Calculations with vdW-DF-cx in SIESTA provide the mean nearest-neighbour distance, density and formation energy of 14 crystals of space group R3m, which are given in the table below. The mean atomic mass is not a result of the calculations. It follows directly from the chemical formula.

| crystal | mean nearest-neighbour distance (Å) | density (g/cm³) | mean atomic mass (u) | formation energy (eV/atom) |
|---|---|---|---|---|
| Al4SnC2 | 2.17 | 3.8 | 36 | 0.095 |
| AlAgNCl | 2.09 | 3.9 | 46 | 0.026 |
| In4SiPb | 2.95 | 7.0 | 116 | 0.192 |
| TiPbSb2 | 2.74 | 5.8 | 125 | 0.231 |
| InSe | 2.68 | 5.4 | 97 | -0.501 |
| In3SbTe6 | 2.99 | 6.5 | 123 | -0.240 |
| AlCuNCl | 2.03 | 3.7 | 35 | -0.191 |
| AlCuSe2 | 2.39 | 4.6 | 62 | -0.481 |
| SrTiNi2P2 | 2.38 | 5.1 | 52 | -0.791 |
| ScSbO3 | 2.04 | 4.9 | 43 | -2.516 |
| Sc3SbTe6 | 2.91 | 5.6 | 102 | -0.961 |
| Zn5Cd2O7 | 1.99 | 6.1 | 47 | -1.516 |
| TaSi3SnC3 | 2.02 | 6.5 | 52 | 0.122 |
| Ga3SbTe6 | 2.88 | 6.4 | 110 | -0.177 |

Of the crystals listed, In3SbTe6 has the largest mean nearest-neighbour distance, 2.99 Å, and Zn5Cd2O7 the smallest, 1.99 Å. As the mean atomic mass increases, the mean nearest-neighbour distance mostly increases too.

Not every pair follows this pattern. For TaSi3SnC3 the mean atomic mass is 52 u and for Al4SnC2 it is 36 u, so TaSi3SnC3 has the higher mean atomic mass, yet the mean nearest-neighbour distance of TaSi3SnC3, 2.02 Å, is smaller than the 2.17 Å of Al4SnC2. The tendency is also not followed by TiPbSb2 and In4SiPb. In this pair it is TiPbSb2 that has the higher mean atomic mass, at 125 u compared with 116 u for In4SiPb. Its mean nearest-neighbour distance, however, is smaller, amounting to 2.74 Å as against 2.95 Å.